Band gap and maximum atomic spin moment of crystals of space group P-1 that contain oxygen

The band gap and maximum atomic spin moment below are computed values. We got them with PBE in VASP, for 9 crystals of space group P-1 that contain oxygen.

| crystal | band gap (eV) | max. spin moment of an atom (μB) |
|---|---|---|
| La2FeSiO6 | 0.208 | 3.52 |
| LiMnO2 | 1.223 | 3.48 |
| TaNbMo2O8 | 0.000 | 2.24 |
| Na2NiH4Se2O10 | 1.463 | 1.61 |
| Ta2NbMoO8 | 0.000 | 1.58 |
| La2NiSiO6 | 1.214 | 1.57 |
| Li2NiW2O8 | 1.061 | 1.57 |
| Y4TiNi3O12 | 0.000 | 1.37 |
| CaV4CuO12 | 0.719 | 0.59 |

Compare LiMnO2 and La2NiSiO6. The band gap is almost the same, 1.223 eV and 1.214 eV. The maximum atomic spin moment isn't: 3.48 μB against 1.57 μB. The band gap doesn't tell you much about the maximum atomic spin moment here. They aren't related in any clear way. Band gaps from PBE are usually smaller than measured ones.